# Crystals of three elements: calculated mean nearest-neighbour distance and elastic constant C13

I ran PET-MAD-S 1.6+D3(BJ) calculations in UPET 0.3.1 for 11 crystals of three elements, and the table below gives the mean nearest-neighbour distance and elastic constant C13 that came out of them.

```json
[
  {"crystal": "B4PN3", "structure": "R-3m", "mean nearest-neighbour distance (Å)": 1.509, "C13 (GPa)": 7.4},
  {"crystal": "Si3Ge3N8", "structure": "R-3m", "mean nearest-neighbour distance (Å)": 1.871, "C13 (GPa)": 88.2},
  {"crystal": "InAsS4", "structure": "I-4", "mean nearest-neighbour distance (Å)": 2.225, "C13 (GPa)": 22.7},
  {"crystal": "CdSiAs2", "structure": "I-42d", "mean nearest-neighbour distance (Å)": 2.424, "C13 (GPa)": 52.9},
  {"crystal": "Al3Ga4As7", "structure": "R3m", "mean nearest-neighbour distance (Å)": 2.443, "C13 (GPa)": 32.5},
  {"crystal": "Ru4Ge3Pb", "structure": "R3", "mean nearest-neighbour distance (Å)": 2.480, "C13 (GPa)": 92.2},
  {"crystal": "Ga2TeSe", "structure": "P-6m2", "mean nearest-neighbour distance (Å)": 2.498, "C13 (GPa)": 10.9},
  {"crystal": "Hf4SeS7", "structure": "P3m1", "mean nearest-neighbour distance (Å)": 2.551, "C13 (GPa)": 9.2},
  {"crystal": "WTeSe", "structure": "P-6m2", "mean nearest-neighbour distance (Å)": 2.629, "C13 (GPa)": 10.1},
  {"crystal": "AlIn4Sb5", "structure": "R3m", "mean nearest-neighbour distance (Å)": 2.764, "C13 (GPa)": 26.6},
  {"crystal": "AgInTe2", "structure": "I-42d", "mean nearest-neighbour distance (Å)": 2.784, "C13 (GPa)": 38.8}
]
```

Between the elastic constant C13 and the mean nearest-neighbour distance I can see no clear relation in this table.